We report the density, band gap and mean nearest-neighbour distance of 10 crystals of space group C2, calculated at the rev-vdW-DF2 level with VASP 6.6.1. Calculations of this kind do not establish whether all of these crystals can be synthesised, and some exist only on paper.

| crystal | density (g/cm³) | band gap (eV) | mean nearest-neighbour distance (Å) |
|---|---|---|---|
| TaNb3P4 | 7.6 | 0.000 | 2.5375 |
| NiRhAs2Se6 | 6.0 | 0.000 | 2.4579 |
| AgWP2Se6 | 5.7 | 0.000 | 2.3254 |
| NiGeP2Se6 | 4.8 | 0.000 | 2.3250 |
| Se2S | 4.3 | 0.923 | 2.2849 |
| SiGe3P4Br4 | 3.4 | 0.347 | 2.2675 |
| SeS2 | 3.3 | 1.334 | 2.1502 |
| CrCuP2S6 | 3.3 | 0.658 | 2.1322 |
| MnSnP2S6 | 3.2 | 0.888 | 2.1905 |
| MnH4SCl2O | 2.2 | 1.550 | 1.5341 |

In broad terms, the mean nearest-neighbour distance tends to be larger where the density is higher. One exception is CrCuP2S6 relative to MnSnP2S6. The density is 3.3 g/cm³ for CrCuP2S6 and 3.2 g/cm³ for MnSnP2S6, but the mean nearest-neighbour distance of CrCuP2S6, 2.1322 Å, is smaller than the 2.1905 Å of MnSnP2S6. The density is highest for TaNb3P4, at 7.6 g/cm³, and lowest for MnH4SCl2O, at 2.2 g/cm³. Among the 5 crystals that contain sulfur, the mean density is 3.3 g/cm³. The remaining crystals have a mean of 5.5 g/cm³.